**Outward shift of the neighbours and maximum shift of a host atom of tin vacancies**

This page collects outward shift of the neighbours and maximum shift of a host atom for 10 tin vacancies. All values come from PBE calculations in GPAW.

```
crystal    crystal structure                                       defect  mean outward shift of neighbours (Å)  max. shift of a host atom (Å)
Ge2SnPb2C               P3m1                 Sn vacancy, cell of 23 atoms                                  -2.6                           2.64
Si2Ge3Sn                P3m1   Sn vacancy (site 1 of 2), cell of 35 atoms                                  -0.6                           0.66
Si3Ge7Sn2               P3m1  Sn vacancy (next to 4 Ge), cell of 35 atoms                                  -0.5                           0.63
Si5Ge8Sn3                 Cm   Sn vacancy (site 2 of 3), cell of 31 atoms                                  -0.5                           0.67
Ge7Sn                  I-42m                 Sn vacancy, cell of 31 atoms                                  -0.4                           0.38
SiGe2Sn                   Cm   Sn vacancy (site 3 of 3), cell of 23 atoms                                  -0.3                           0.57
TiFe2Sn              Heusler                 Sn vacancy, cell of 31 atoms                                  -0.1                           0.12
Li2AgSn              Heusler                 Sn vacancy, cell of 31 atoms                                  -0.1                           0.14
SnPbTeSe                 R3m                 Sn vacancy, cell of 27 atoms                                   0.1                           0.17
SnGeSiC                 P3m1                 Sn vacancy, cell of 35 atoms                                   0.3                           0.45
```

Of all crystals in the table, the Sn vacancy in Ge2SnPb2C has the largest maximum shift of a host atom (2.64 Å) and the Sn vacancy in TiFe2Sn the smallest (0.12 Å). In most cases, a larger maximum shift of a host atom goes together with a smaller outward shift of the neighbours. One departure is seen for the Sn vacancy in SnGeSiC, whose maximum shift of a host atom of 0.45 Å is larger than the 0.12 Å of the Sn vacancy in TiFe2Sn, while its outward shift of the neighbours of 0.3 Å is larger than the -0.1 Å of the Sn vacancy in TiFe2Sn.